### Computed density of states near the Fermi level, mean nearest-neighbour distance and density across crystals that contain silicon

This table summarizes density of states near the Fermi level, mean nearest-neighbour distance and density of 9 crystals that contain silicon, as computed at the PBE level with GPAW 26.7.0.

| crystal | structure | DOS within 0.2 eV of the Fermi level (states/eV per atom) | mean nearest-neighbour distance (Å) | density (g/cm³) |
|---|---|---|---|---|
| LuRe2SiC | Cmcm | 0.439 | 2.1946 | 12.67 |
| RuSi | NiAs type | 0.543 | 2.4374 | 7.45 |
| LaCo2SiGe | I4mm | 0.816 | 2.4809 | 7.09 |
| TaSi2C3 | Imm2 | 0.368 | 1.9399 | 6.44 |
| RuSi2 | P6/mmm | 0.585 | 2.5058 | 6.43 |
| MgSiAs2 | R-3m | 0.422 | 2.6254 | 4.36 |
| MgSiSb2 | R3m | 0.347 | 2.6331 | 3.90 |
| LiYAlSi2 | Imm2 | 0.465 | 2.6499 | 3.10 |
| Na6SiTe | P-6m2 | 0.228 | 2.9526 | 2.08 |

In general, mean nearest-neighbour distance falls as density rises in this set. An exception is RuSi, whose density of 7.45 g/cm³ exceeds that of TaSi2C3 (6.44 g/cm³), yet whose mean nearest-neighbour distance (2.4374 Å) is larger than that of TaSi2C3 (1.9399 Å). Densities range from 2.08 g/cm³ for Na6SiTe to 12.67 g/cm³ for LuRe2SiC. For TaSi2C3 and RuSi2, the densities almost coincide at 6.44 g/cm³ and 6.43 g/cm³, while the mean nearest-neighbour distances are 1.9399 Å and 2.5058 Å.

As PBE usually overestimates volumes slightly, the densities obtained are slightly too low. Some of these crystals exist only on paper, and calculations of this type cannot tell whether all of them can be made.